Results for point defects in crystals that contain tin: maximum shift of a host atom, defect formation energy and density of states near the Fermi level

Using the unnamed code with r2SCAN+D3(BJ)-ATM, I calculated the maximum shift of a host atom, defect formation energy and density of states near the Fermi level of 7 point defects in crystals that contain tin, as listed below.

| crystal | crystal structure | defect | max. shift of a host atom (Å) | defect formation energy (eV) | DOS within 0.4 eV of the Fermi level (states/eV per atom) |
|---|---|---|---|---|---|
| CuPd2Sn | P4/mmm | Cu vacancy, cell of 31 atoms | 0.082 | 0.4 | 0.36 |
| Pd5GeSn | P4/mmm | Pd vacancy (12-fold site), cell of 27 atoms | 0.042 | 1.3 | 0.24 |
| NbSnS4 | P2/m | Sn interstitial, cell of 25 atoms | 0.540 | 0.0 | 0.31 |
| Cu2AuPd6Sn3 | Pmmm | Cu vacancy, cell of 23 atoms | 0.103 | 0.4 | 0.38 |
| Sn | diamond | Sn vacancy, cell of 31 atoms | 0.504 | 2.3 | 0.29 |
| CuSn | NiAs type | Cu vacancy, cell of 31 atoms | 0.080 | 0.5 | 0.29 |
| InAg6Sn | Pmm2 | Ag vacancy (site 4 of 4), cell of 31 atoms | 0.127 | 0.7 | 0.29 |

The density of states near the Fermi level and the defect formation energy tended to move in opposite directions: where the density of states near the Fermi level was higher, the defect formation energy was mostly lower. The Cu vacancy in Cu2AuPd6Sn3 and the Sn interstitial in NbSnS4 did not fit this. The density of states near the Fermi level of the Cu vacancy in Cu2AuPd6Sn3 was higher (0.38 states/eV per atom against 0.31 states/eV per atom), but its defect formation energy was higher, 0.4 eV against 0.0 eV.

The 3 crystals that contain copper had a mean density of states near the Fermi level of 0.34 states/eV per atom, against 0.28 states/eV per atom for the rest. In terms of density of states near the Fermi level, the Cu vacancy in Cu2AuPd6Sn3 was at the top with 0.38 states/eV per atom and the Pd vacancy in Pd5GeSn at the bottom with 0.24 states/eV per atom.

The defects were neutral, and their energies were for atoms exchanged with the pure elements.